For each of the 16 crystals of the Cu3Au type below, the elastic constant C12, elastic constant C11 and lattice parameter a were calculated with SevenNet-0, using SevenNet.

```
crystal  C12 (GPa)  C11 (GPa)  a (Å)
InPt3          176      230.8  4.053
Fe3Pt          153      164.2  3.740
FeNi3          152      218.6  3.535
ScPt3          146      231.8  4.008
YPt3           146      218.5  4.129
Ni3Sn          145      226.6  3.728
CoCu3          137      197.0  3.610
HfAg3           92      124.8  4.207
Al3Ni           89      134.1  3.841
MnCo3           88      162.9  3.478
MnAl3           81       93.7  3.838
TiCu3           72      113.1  3.697
YAl3            64      104.2  4.264
MnZn3           64       89.8  3.808
Li3Cu           27       35.9  3.931
Li3In           22       26.9  4.207
```

The lattice parameter a ranges from 3.478 Å for MnCo3 to 4.264 Å for YAl3. Within this set, the lattice parameter a and the elastic constant C11 vary largely independently of each other. A similar lattice parameter a does not guarantee a similar elastic constant C11: Ni3Sn and TiCu3 have a lattice parameter a of 3.728 Å and 3.697 Å, but an elastic constant C11 of 226.6 GPa and 113.1 GPa.